Electron affinity, ionisation energy and band gap of films that contain arsenic

For 21 films that contain arsenic we compute the electron affinity, ionisation energy and band gap with LAK, using VASP, and collect the results in the table below. The crystal structures used here come from an earlier relaxation with PBEsol.

| crystal | crystal structure | film | electron affinity (eV) | ionisation energy (eV) | band gap (eV) |
|---|---|---|---|---|---|
| NaAsF6(001) | – | 8 Å, F at the surface | 4.215 | 10.50 | 6.29 |
| NaAsBrF5(001) | – | 8 Å, Br at the surface | 4.096 | 7.84 | 3.74 |
| Cd2As2O7(110) | C2/m | 16.4 Å | 5.096 | 7.64 | 2.54 |
| Al6SbAs3P2(10-10) | P31m | 18.1 Å | 3.581 | 5.60 | 2.02 |
| AlGaSbAs(11-20) | P3m1 | 4.2 Å | 3.612 | 5.51 | 1.90 |
| GaIn4SbAs4(11-20) | R3m | 4.3 Å | 3.492 | 5.21 | 1.72 |
| AlGaInAs3(11-20) | P3m1 | 8.2 Å | 3.833 | 5.37 | 1.54 |
| InAs(110) | – | 9 Å, As at the surface | 3.853 | 5.21 | 1.35 |
| Al6SbAs2P3(100) | C2 | 18.0 Å | 4.233 | 5.58 | 1.34 |
| In5SbAs4(11-20) | R3m | 8.7 Å | 3.820 | 5.07 | 1.25 |
| AlGa2SbAs2(100) | Imm2 | 8.3 Å | 3.883 | 5.01 | 1.13 |
| Si4AsN3O2(110) | – | 9 Å, As at the surface | 4.578 | 5.69 | 1.11 |
| Al5Sb3As2(100) | I-4m2 | 8.5 Å | 4.000 | 5.10 | 1.10 |
| In3Sb2As(100) | I-4m2 | 9.1 Å | 3.779 | 4.78 | 1.00 |
| In2SbAs(110) | – | 9 Å, Sb at the surface | 3.616 | 4.61 | 0.99 |
| BAs(110) | zinc blende | 10.1 Å | 4.590 | 5.41 | 0.82 |
| GaInAs2(100) | Pmn2_1 | 6.2 Å | 4.470 | 5.22 | 0.76 |
| Al3BiAs2(100) | I-4m2 | 8.3 Å | 3.951 | 4.70 | 0.75 |
| Ga5As4P(11-20) | R3m | 6.0 Å | 4.712 | 5.33 | 0.62 |
| B3BiSbAs(11-20) | P3m1 | 7.3 Å | 4.243 | 4.75 | 0.51 |
| Ga3In2As3P2(010) | Imm2 | 6.1 Å | 4.802 | 5.00 | 0.20 |

- Among these crystals, NaAsF6(001) has the largest band gap, 6.29 eV, and Ga3In2As3P2(010) the smallest, 0.20 eV.
- The table shows a general tendency for the ionisation energy to rise as the band gap rises.
- Compare GaIn4SbAs4(11-20) with Si4AsN3O2(110). The band gap of GaIn4SbAs4(11-20) is larger (1.72 eV against 1.11 eV), while its ionisation energy is lower (5.21 eV against 5.69 eV).
- Another exception involves In5SbAs4(11-20) and BAs(110). Although In5SbAs4(11-20) has the larger band gap of the two, 1.25 eV compared with 0.82 eV, its ionisation energy (5.07 eV) is lower than that of BAs(110) (5.41 eV).